Here we collect calculated work function and density of states near the Fermi level for 7 films with (111) faces. The calculations used LDA and were run in Quantum ESPRESSO 7.5. The crystal structures had been relaxed with r2SCAN before these calculations.

```json
[
  {"crystal": "Al3Cu(111)", "crystal structure": "Cu3Au type", "film": "9.0 Å", "work function (eV)": 4.205, "DOS within 0.2 eV of the Fermi level (states/eV per atom)": 0.383},
  {"crystal": "Ru2P(111)", "crystal structure": "antifluorite", "film": "12.7 Å", "work function (eV)": 4.971, "DOS within 0.2 eV of the Fermi level (states/eV per atom)": 1.292},
  {"crystal": "TiNi3(111)", "crystal structure": "Cu3Au type", "film": "4.1 Å", "work function (eV)": 5.047, "DOS within 0.2 eV of the Fermi level (states/eV per atom)": 1.175},
  {"crystal": "Ni3Ge(111)", "crystal structure": "Cu3Au type", "film": "10.2 Å", "work function (eV)": 5.241, "DOS within 0.2 eV of the Fermi level (states/eV per atom)": 1.118},
  {"crystal": "FeCo3(111)", "crystal structure": "Cu3Au type", "film": "8.0 Å", "work function (eV)": 5.338, "DOS within 0.2 eV of the Fermi level (states/eV per atom)": 1.057},
  {"crystal": "CdPt3(111)", "crystal structure": "Cu3Au type", "film": "11.5 Å", "work function (eV)": 5.401, "DOS within 0.2 eV of the Fermi level (states/eV per atom)": 1.014},
  {"crystal": "HgPt3(111)", "crystal structure": "Cu3Au type", "film": "11.6 Å", "work function (eV)": 5.588, "DOS within 0.2 eV of the Fermi level (states/eV per atom)": 1.034}
]
```

Looking at the work function column, the largest value is 5.588 eV for HgPt3(111) and the smallest is 4.205 eV for Al3Cu(111). For this set of crystals, the density of states near the Fermi level does not follow the work function in any obvious way.